Table of maximum gap near the Fermi level and change in volume per atom for selenium-doped crystals that contain sulfur

We calculated the maximum gap near the Fermi level and change in volume per atom of 7 selenium-doped crystals that contain sulfur with HSE06. The calculations were run in the unnamed plane-wave code, and the results are collected in the table below.

| crystal | crystal structure | defect | max. gap near the Fermi level (eV) | change in volume (%) |
|---|---|---|---|---|
| GeS2 | I-42d | Se-doped, cell of 48 atoms | 3.7 | 0.53 |
| Cu2ZnSnS4 | I-4 | Se-doped, cell of 40 atoms | 1.6 | -0.16 |
| SnS2 | Fd-3m | Se-doped, cell of 24 atoms | 1.7 | -1.26 |
| ZnS | P6_3mc | Se-doped, cell of 48 atoms | 3.2 | 0.63 |
| Ag3AsS4 | Pmn2_1 | Se-doped, cell of 32 atoms | 1.5 | 0.81 |
| AgCSN | Pnnm | Se-doped, cell of 64 atoms | 3.4 | 0.77 |
| Ag2HgGeTe3S | Cm | Se-doped, cell of 32 atoms | 0.6 | 0.49 |

The change in volume per atom does not follow the maximum gap near the Fermi level in any clear way across the crystals listed. The change in volume per atom ranges from -1.26 % for Se-doped SnS2 to 0.81 % for Se-doped Ag3AsS4.